# Volume per atom, effective electron mass and band gap of crystals that contain oxygen

For 14 crystals that contain oxygen, the volume per atom, effective electron mass and band gap were calculated at the PBE+D3(BJ) level using VASP. The results are collected in the following table. The mean atomic mass column is derived from the formula of each crystal, not calculated.

| crystal | structure | volume per atom (Å³) | electron mass (mₑ) | mean atomic mass (u) | band gap (eV) |
|---|---|---|---|---|---|
| Bi2TeSeO | R3m | 24.83 | 0.21 | 128.11 | 0.7 |
| MgCdSnO3 | P4mm | 14.12 | 0.39 | 50.57 | 0.9 |
| BaZrI2O2 | P4mm | 24.56 | 0.68 | 85.73 | 1.0 |
| SnTeSeO8 | P3m1 | 15.78 | 0.35 | 41.21 | 1.0 |
| CuPH2O2 | C2/m | 11.42 | 0.90 | 21.42 | 1.1 |
| ZrHfGe2O8 | Pmm2 | 10.68 | 0.27 | 45.25 | 1.1 |
| ZrCdBr2O2 | P4mm | 19.05 | 0.41 | 65.91 | 1.3 |
| CaZnO2 | I4_1/amd | 11.87 | 0.34 | 34.36 | 2.4 |
| Hg3B2O6 | R-3c | 14.19 | 1.48 | 65.40 | 2.5 |
| SnSiO4 | C2 | 17.42 | 0.62 | 35.13 | 2.6 |
| Al2AsNO8 | P222 | 14.41 | 0.69 | 22.57 | 2.8 |
| LuAlO3 | P3m1 | 11.62 | 0.37 | 49.99 | 3.0 |
| Li4H4SeSO10 | P1 | 10.59 | 1.19 | 15.14 | 4.2 |
| NaBH4O4 | P2_1/c | 8.56 | 0.55 | 10.18 | 5.1 |

Reading down the band gap column, the largest value is that of NaBH4O4, 5.1 eV, and the smallest value is that of Bi2TeSeO, 0.7 eV. As a rule, though not without exception, a crystal with a higher mean atomic mass has a smaller band gap.

The trend does not hold for every pair. LuAlO3 has the higher mean atomic mass (49.99 u against 21.42 u), yet its band gap is larger than that of CuPH2O2 (3.0 eV against 1.1 eV). Another counterexample follows from the values for Hg3B2O6 and SnTeSeO8. The mean atomic mass is 65.40 u for Hg3B2O6 and 41.21 u for SnTeSeO8, and the band gap is 2.5 eV for Hg3B2O6 and 1.0 eV for SnTeSeO8, so Hg3B2O6 has the higher mean atomic mass but its band gap is larger. The mean atomic mass hardly separates MgCdSnO3 (50.57 u) from LuAlO3 (49.99 u). The band gap does: 0.9 eV against 3.0 eV.